**Phosphorus vacancies and their calculated maximum shift of a host atom, defect formation energy and outward shift of the neighbours**

This entry collects the maximum shift of a host atom, defect formation energy and outward shift of the neighbours of 8 phosphorus vacancies. The values are results of PET-MAD-S 1.6 calculations performed with UPET.

```json
[
  {"crystal": "Ga2InSb2P", "crystal structure": "P3m1", "defect": "P vacancy, cell of 23 atoms", "max. shift of a host atom (Å)": 1.0, "defect formation energy (eV)": 2.58, "mean outward shift of neighbours (Å)": -0.164},
  {"crystal": "AlGa3As3P", "crystal structure": "R3m", "defect": "P vacancy, cell of 31 atoms", "max. shift of a host atom (Å)": 0.5, "defect formation energy (eV)": 3.69, "mean outward shift of neighbours (Å)": -0.108},
  {"crystal": "AlGaPN", "crystal structure": "Pmm2", "defect": "P vacancy, cell of 31 atoms", "max. shift of a host atom (Å)": 0.4, "defect formation energy (eV)": 1.35, "mean outward shift of neighbours (Å)": -0.239},
  {"crystal": "SrPd2AsP", "crystal structure": "I4mm", "defect": "P vacancy, cell of 24 atoms", "max. shift of a host atom (Å)": 0.4, "defect formation energy (eV)": 1.58, "mean outward shift of neighbours (Å)": 0.319},
  {"crystal": "GeP", "crystal structure": "–", "defect": "P vacancy (site 3 of 3), sheet, cell of 35 atoms", "max. shift of a host atom (Å)": 0.3, "defect formation energy (eV)": 1.94, "mean outward shift of neighbours (Å)": -0.196},
  {"crystal": "NbPS", "crystal structure": "Immm", "defect": "P vacancy, cell of 29 atoms", "max. shift of a host atom (Å)": 0.3, "defect formation energy (eV)": 1.53, "mean outward shift of neighbours (Å)": -0.001},
  {"crystal": "In2AsP", "crystal structure": "P-4m2", "defect": "P vacancy, cell of 31 atoms", "max. shift of a host atom (Å)": 0.3, "defect formation energy (eV)": 2.62, "mean outward shift of neighbours (Å)": -0.280},
  {"crystal": "Ca3Ag3AsP2", "crystal structure": "P-6", "defect": "P vacancy (next to 6 Ag and 3 Ca), cell of 26 atoms", "max. shift of a host atom (Å)": 0.1, "defect formation energy (eV)": 2.27, "mean outward shift of neighbours (Å)": -0.083}
]
```

At the upper end of the range in defect formation energy stands the P vacancy in AlGa3As3P, with 3.69 eV. At the lower end stands the P vacancy in AlGaPN, with 1.35 eV. Within this set of crystals, the defect formation energy shows no evident dependence on the outward shift of the neighbours.